**Refractive index and band gap of crystals that contain scandium**

The table lists the refractive index and band gap of 10 crystals that contain scandium, all calculated with PBEsol in VASP 6.6.1.

| crystal | structure | long-wavelength refractive index | band gap (eV) |
|---|---|---|---|
| LaScO3 | C2/m | 2.03 | 2.9 |
| MgSc2HfO6 | R3 | 2.10 | 4.6 |
| ScNbSi2O8 | I-4m2 | 2.17 | 3.0 |
| Y2ScAg3O6 | C2/m | 2.33 | 2.4 |
| Sc2CuAgO4 | P-6m2 | 2.47 | 2.0 |
| ScTaPb2O6 | Amm2 | 2.50 | 2.7 |
| ScBN2 | Pmc2_1 | 2.73 | 1.2 |
| Sc3GaN4 | P-6m2 | 2.76 | 1.3 |
| Sc2Al2InN5 | Imm2 | 2.85 | 1.3 |
| Sc2GaInN4 | P2/m | 3.02 | 1.5 |

Refractive index and band gap roughly move against each other: where the refractive index is higher, the band gap is mostly smaller. Sc2GaInN4 breaks this: its refractive index is higher than that of ScBN2, 3.02 against 2.73, yet its band gap is larger, 1.5 eV against 1.2 eV.

With PBEsol, calculated band gaps tend to come out smaller than the measured values.